# Calculated volume per atom, formation energy and density of states near the Fermi level for crystals that contain titanium

Calculations with AM05, performed in SIESTA, provide the volume per atom, formation energy and density of states near the Fermi level of the 9 crystals that contain titanium tabulated below. The mean atomic mass in the table is not a calculated result but follows directly from the chemical formula.

```
crystal	structure	volume per atom (Å³)	formation energy (eV/atom)	mean atomic mass (u)	DOS within 0.2 eV of the Fermi level (states/eV per atom)
TiCu6Mo	Pmm2	12.243	0.090	66	0.38
TiNb3N2	Imm2	13.066	-1.158	59	0.75
TiCu	Cmcm	13.713	-0.019	56	1.08
Ti2CoCu	P4mm	13.280	-0.131	55	1.10
Ti2WN3	Immm	9.514	-1.486	54	0.43
TiMoN2	P6_3/mmc	9.628	-1.297	43	0.58
TiNbN2	C2/m	9.945	-1.723	42	0.41
TiVMoN3	Imm2	9.264	-1.249	39	0.62
Ti2MoN3	Immm	9.494	-1.564	39	0.44
```

Among the entries, TiCu has the largest volume per atom, at 13.713 Å³, and TiVMoN3 has the smallest volume per atom, at 9.264 Å³. Ordering the crystals by volume per atom shows that the mean atomic mass mostly follows. Those with a larger volume per atom usually have a higher mean atomic mass. The trend does not hold for all pairs. The volume per atom of TiCu is larger than that of TiCu6Mo (13.713 Å³ against 12.243 Å³), but its mean atomic mass is lower (56 u against 66 u).